**Computed band gap and effective hole mass for crystals of space group I-4m2**

For 13 crystals of space group I-4m2, we calculated the band gap and effective hole mass with mBJ, using VASP 6.6.1, and the results are collected in the table below. The calculations start from structures that had already been relaxed with PBEsol. Unlike the other columns, the mean atomic mass comes from the formula rather than from the calculations.

| crystal | band gap (eV) | mean atomic mass (u) | hole mass (mₑ) |
|---|---|---|---|
| Hf2TiSiO8 | 4.828 | 46.7 | 6.668 |
| HfSiO4 | 5.402 | 45.1 | 3.284 |
| ZrHfSiGeO8 | 5.974 | 41.5 | 3.247 |
| ScNbGe2O8 | 4.099 | 34.3 | 3.238 |
| YTaSi2O8 | 4.821 | 37.8 | 3.193 |
| ScTaSi2O8 | 5.106 | 34.2 | 2.815 |
| NbInSiGeO8 | 3.802 | 36.4 | 1.786 |
| Pb5TeS4 | 1.225 | 129.2 | 0.691 |
| MgZn2Se2S | 3.414 | 57.5 | 0.548 |
| Si2SnC3 | 1.903 | 35.2 | 0.488 |
| ZnCd2Se3 | 2.117 | 87.9 | 0.407 |
| Mg3ZnCd4Te8 | 2.312 | 100.5 | 0.387 |
| Cd2HgSe3 | 1.223 | 110.4 | 0.297 |

Crystals with a larger band gap tend to have a larger effective hole mass as well. Compare Mg3ZnCd4Te8 with Pb5TeS4. The band gap is larger for Mg3ZnCd4Te8 (2.312 eV against 1.225 eV), but the effective hole mass of Mg3ZnCd4Te8 is smaller (0.387 mₑ against 0.691 mₑ). The mean effective hole mass is 4.400 mₑ among the 3 crystals that contain hafnium and 1.385 mₑ among the rest.